Films with (110) faces: density of states near the Fermi level, work function and mean nearest-neighbour distance

The table lists the density of states near the Fermi level, work function and mean nearest-neighbour distance of 14 films with (110) faces, calculated with PBE in VASP.

| crystal | crystal structure | film | DOS within 0.2 eV of the Fermi level (states/eV per atom) | work function (eV) | mean nearest-neighbour distance (Å) |
|---|---|---|---|---|---|
| V(110) | bcc | 10.6 Å | 1.685 | 4.763 | 2.52 |
| LaZn(110) | CsCl type | 5.3 Å | 1.509 | 2.874 | 3.08 |
| Nb(110) | bcc | 9.3 Å | 1.338 | 4.509 | 2.77 |
| RhRe(110) | – | 10 Å, Rh at the surface | 1.240 | 4.909 | 2.61 |
| IrMo(110) | Pmma | 5.9 Å | 1.048 | 4.514 | 2.57 |
| WMo6(110) | C2/m | 8.7 Å | 0.944 | 4.317 | 2.61 |
| TiSi(110) | – | 7 Å, Si at the surface | 0.933 | 4.447 | 2.52 |
| TiCoMo2Si2(110) | – | 8 Å, Ti at the surface | 0.793 | 3.826 | 2.38 |
| MgPtSb(110) | half-Heusler | 4.5 Å | 0.619 | 4.194 | 2.60 |
| GaCo(110) | – | 12 Å, Ga at the surface | 0.595 | 4.822 | 2.46 |
| TaVC2(110) | P4/mmm | 4.4 Å | 0.505 | 3.586 | 2.07 |
| AlNiCu(110) | half-Heusler | 9.9 Å | 0.491 | 4.327 | 2.38 |
| WB(110) | I4_1/amd | 5.6 Å | 0.480 | 4.738 | 2.07 |
| Ti2TaN3(110) | – | 9 Å, Ta at the surface | 0.478 | 4.158 | 2.10 |

No clear relation between the work function and the density of states near the Fermi level is apparent in the table. V(110) and WB(110) have nearly the same work function (4.763 eV and 4.738 eV) but clearly different values of density of states near the Fermi level (1.685 states/eV per atom and 0.480 states/eV per atom). The largest and smallest values of the work function are those of RhRe(110) (4.909 eV) and LaZn(110) (2.874 eV).